## Computed values of effective hole mass, band gap and effective electron mass for crystals of space group P3m1

The following table gives the calculated effective hole mass, band gap and effective electron mass of 9 crystals of space group P3m1. The calculations were carried out with r2SCAN+rVV10 in VASP 6.6.1. Prior to these calculations, the structures had been relaxed with rev-vdW-DF2. The column of mean atomic masses is derived from the formulae and does not depend on the calculations.

| crystal | hole mass (mₑ) | band gap (eV) | electron mass (mₑ) | mean atomic mass (u) |
|---|---|---|---|---|
| Ge2BiAsTe5 | 0.05 | 0.31 | 0.105 | 118.6 |
| ScGe2SbTe5 | 0.09 | 0.35 | 0.220 | 105.6 |
| PtAsF | 0.40 | 0.58 | 0.710 | 96.3 |
| GeSn3Se5S3 | 0.72 | 0.31 | 0.492 | 76.6 |
| AlGaB2N4 | 0.76 | 0.39 | 0.412 | 21.8 |
| CrPCl | 0.95 | 0.57 | 0.943 | 39.5 |
| W3MoSe7S | 0.95 | 0.97 | 0.512 | 102.7 |
| W4Te5Se3 | 1.52 | 0.73 | 0.501 | 134.2 |
| Zn2GeO3 | 1.86 | 0.92 | 0.285 | 41.9 |

At one end of the range lies Zn2GeO3, with an effective hole mass of 1.86 mₑ, and at the other end lies Ge2BiAsTe5, with an effective hole mass of 0.05 mₑ. The effective hole mass and the band gap are broadly related in the same sense, a larger effective hole mass usually going with a larger band gap. The tendency does not hold for AlGaB2N4 and PtAsF. Here AlGaB2N4 has the larger effective hole mass (0.76 mₑ, against 0.40 mₑ for PtAsF), but its band gap, 0.39 eV, is smaller than the 0.58 eV found for PtAsF.